**Table of maximum atomic spin moments for crystals that contain oxygen**

Calculations with LDA+U in VASP gave the maximum atomic spin moments shown here for 17 crystals that contain oxygen. Lattice parameters and atomic positions come from an earlier relaxation with PBEsol. The mean atomic mass derives from the composition alone and was not part of the calculations.

| crystal | structure | max. spin moment of an atom (μB) | mean atomic mass (u) |
|---|---|---|---|
| Gd2O3 | P-4m2 | 6.857 | 72 |
| CuRh2O4 | spinel | 0.123 | 48 |
| BaSrMn2O6 | Fm-3m | 2.992 | 43 |
| SrHfTi2O6 | R32 | 0.817 | 46 |
| Mn2O3 | R-3c | 3.871 | 32 |
| BaSrVSbO6 | Pm | 0.754 | 49 |
| VO2 | C2/m | 1.077 | 28 |
| Y2Mn2O7 | Fd-3m | 3.045 | 36 |
| LuCrO3 | Pnma | 2.826 | 55 |
| Co3TeO6 | R3 | 2.663 | 40 |
| Ca3MnO4 | C2/m | 4.576 | 30 |
| NiO | R-3m | 1.687 | 37 |
| FeSbO3 | R3c | 4.219 | 45 |
| Ti2NbMoO8 | C2/m | 1.930 | 34 |
| MnAsPO6 | P312 | 4.620 | 29 |
| Gd2O3 | P-3m1 | 6.859 | 72 |
| HfTiV2O8 | Cm | 1.003 | 38 |

CuRh2O4 has the smallest maximum atomic spin moment in the table, at 0.123 μB. The largest maximum atomic spin moment, 6.859 μB, is found for Gd2O3 (P-3m1). A relation between maximum atomic spin moment and mean atomic mass cannot be made out from these values. Averaged over the 3 crystals that contain vanadium, the maximum atomic spin moment is 0.945 μB. Over the others it is 3.363 μB.